Young's modulus, bulk modulus and band gap across a set of crystals of three elements

The table below lists the Young's modulus, bulk modulus and band gap of 8 crystals of three elements, all calculated with PBE in VASP.

```
crystal	structure	Young's modulus (GPa)	bulk modulus (GPa)	band gap (eV)
KNa3F4	Pm-3m	59.32	39.1	5.466
TiRuTe	half-Heusler	144.24	146.3	0.759
TiAlCo2	P4/mmm	231.23	172.5	0.000
Mn6FePd	Pm-3	209.30	234.9	0.000
SrLiN	P4_2/mmc	72.36	54.5	0.272
Ga4InP5	Imm2	113.83	71.9	1.186
Cd5TeSe4	I-4m2	39.17	43.0	0.366
MgZnSe2	R3m	53.42	50.2	1.544
```

In most cases, the crystal with the higher bulk modulus has the smaller band gap. Compare TiRuTe with SrLiN. Although TiRuTe has the higher bulk modulus of the two (146.3 GPa against 54.5 GPa), its band gap of 0.759 eV is larger than the 0.272 eV of SrLiN.

It is common for PBE to give band gaps below the measured values.